Calculated birefringence, band gap and electronic permittivity for crystals that contain oxygen

Let's start with the table. It has 8 crystals that contain oxygen, and the birefringence, band gap and electronic permittivity for each come from calculations with PBEsol in Quantum ESPRESSO. We took the structures as relaxed with LDA and then ran the calculations on them.

\begin{tabular}{lrrrr}
\hline
crystal & structure & birefringence, extraordinary less ordinary index & band gap (eV) & electronic relative permittivity \\
\hline
AlAgO2 & R-3m & 0.24 & 1.0 & 5.6 \\
BaTiO3 & cubic perovskite & 0.00 & 1.8 & 6.7 \\
K2TaNbO6 & Fm-3m & 0.00 & 1.8 & 5.9 \\
BaTiO3 & P4mm & -0.10 & 1.8 & 6.4 \\
BaZrO3 & cubic perovskite & 0.00 & 3.2 & 4.9 \\
MgO & zinc blende & 0.00 & 3.7 & 3.1 \\
HfO2 & rutile & 0.12 & 4.1 & 4.6 \\
SiO2 & rutile & 0.05 & 5.7 & 3.5 \\
\hline
\end{tabular}

Now compare band gap with electronic permittivity: crystals with a larger band gap mostly have a lower electronic permittivity. Not every crystal fits, though. BaTiO3 (cubic perovskite) has a band gap of 1.8 eV against 1.0 eV for AlAgO2, but its electronic permittivity, at 6.7, is higher than the 5.6 of AlAgO2. Among these crystals, SiO2 has the largest band gap, 5.7 eV, while AlAgO2 has the smallest, 1.0 eV.